The table holds 13 crystals that contain cobalt. It lists their Poisson's ratio and shear modulus. SevenNet was used to compute these with SevenNet-l3i5.

| crystal | Poisson's ratio | shear modulus (GPa) |
|---|---|---|
| Al2Co9Ge (P-3m1) | 0.3613 | 48.24 |
| CoNiSbAs (P3m1) | 0.3822 | 32.58 |
| CoNiB2 (Amm2) | 0.3552 | 91.83 |
| TiNbAl5Co (P4/mmm) | 0.3853 | 30.77 |
| CoCu5Sn6 (R-3) | 0.3912 | 18.63 |
| Al5CoCu (Cm) | 0.3427 | 39.00 |
| Co2NiRu2 (R3m) | 0.2976 | 76.73 |
| Fe2CoNi (P2/m) | 0.3508 | 74.06 |
| CoRu3Mo2 (Cm) | 0.4047 | 56.20 |
| MgCoCu2O4 (Cm) | 0.4028 | 18.34 |
| Al2CoNi (Cm) | 0.3389 | 63.64 |
| FeCoNi2 (R-3m) | 0.2055 | 90.74 |
| HfCoPt6 (P4/mmm) | 0.3514 | 77.94 |

- Of all crystals here, CoRu3Mo2 has the highest Poisson's ratio. Its value is 0.4047. The lowest Poisson's ratio is that of FeCoNi2, at 0.2055.
- Crystals with a higher Poisson's ratio mostly have a lower shear modulus. This is a tendency, not a strict rule.
- CoNiB2 and Al2CoNi go against this tendency. CoNiB2 has the higher Poisson's ratio, 0.3552 against 0.3389. Yet its shear modulus is higher, 91.83 GPa against 63.64 GPa.
- Split the table by whether the crystals contain nickel. The 6 that do have a mean Poisson's ratio of 0.3217. The rest have 0.3771.
- The Poisson's ratio hardly differs between Al2Co9Ge and CoNiB2. It is 0.3613 and 0.3552. The shear modulus is clearly different, at 48.24 GPa and 91.83 GPa.